Computed minimum direct gap, Young's modulus and elastic constant C44 for crystals that contain yttrium

The minimum direct gap, Young's modulus and elastic constant C44 shown here for 7 crystals that contain yttrium come from LDA calculations run in SIESTA 5.4.2. The mean atomic mass is taken from the formula rather than from the calculations.

| crystal | minimum direct gap (eV) | Young's modulus (GPa) | C44 (GPa) | mean atomic mass (u) |
|---|---|---|---|---|
| YNiBi (half-Heusler) | 1.01 | 151.5 | 51.8 | 118.86 |
| LiYTe2 (R-3m) | 1.89 | 61.4 | 21.9 | 87.76 |
| YAgO2 (R-3m) | 3.05 | 85.2 | 9.9 | 57.19 |
| YGaN2 (P-4m2) | 1.88 | 84.5 | 22.4 | 46.66 |
| YSc2InN4 (I-4m2) | 0.59 | 324.4 | 138.0 | 43.71 |
| YSc2InN4 (P4/mmm) | 0.38 | 323.4 | 127.8 | 43.71 |
| YAlN2 (R-3m) | 1.96 | 273.0 | 112.7 | 35.98 |

At 324.4 GPa, the Young's modulus of YSc2InN4 (I-4m2) is the highest Young's modulus here. The lowest Young's modulus is that of LiYTe2, at 61.4 GPa. On the whole, a higher Young's modulus goes along with a higher elastic constant C44 in this table. YAgO2 doesn't follow this tendency: its Young's modulus is higher than that of LiYTe2 (85.2 GPa against 61.4 GPa), yet its elastic constant C44 is lower (9.9 GPa against 21.9 GPa). The mean Young's modulus is 251.3 GPa across the 4 crystals that contain nitrogen, compared with 99.4 GPa across the others.